For 10 crystals of space group Pm we computed the mean nearest-neighbour distance and density at the PBEsol level in the unnamed code. The results are given in the following table. We list the mean atomic mass for reference. It is taken from the formula rather than computed.

| crystal | mean nearest-neighbour distance (Å) | mean atomic mass (u) | density (g/cm³) |
|---|---|---|---|
| Ca3AgAu2Sb2P | 2.777 | 100 | 7.52 |
| GaIn3Sb2AsP | 2.557 | 95 | 5.47 |
| Ti3Ta2WSi2 | 2.607 | 93 | 9.91 |
| TaNb7C2N2 | 2.158 | 74 | 8.99 |
| MgZnCd2TeS3 | 2.439 | 67 | 4.49 |
| Al3In9S14 | 2.501 | 60 | 4.66 |
| Ni7PdSi4Ge4 | 2.302 | 58 | 7.44 |
| Zr2NbCN2 | 2.177 | 53 | 6.97 |
| Al3In3S7 | 2.421 | 50 | 3.97 |
| Mg8TeSeS6 | 2.473 | 37 | 2.56 |

On the whole, the mean atomic mass goes up with the density: where the density is higher, the mean atomic mass is mostly higher too. For Zr2NbCN2 against MgZnCd2TeS3 it works the other way: the higher density belongs to Zr2NbCN2 (6.97 g/cm³ against 4.49 g/cm³), but the mean atomic mass of Zr2NbCN2 is lower (53 u against 67 u). MgZnCd2TeS3 has the heavier atoms but still the lower density, since they are spread over 24.9 Å³ per atom, compared with 12.5 Å³ in Zr2NbCN2. A good pair to compare is Ca3AgAu2Sb2P and Ni7PdSi4Ge4. Their densities are close, at 7.52 g/cm³ and 7.44 g/cm³, while their mean atomic masses are well apart, at 100 u and 58 u.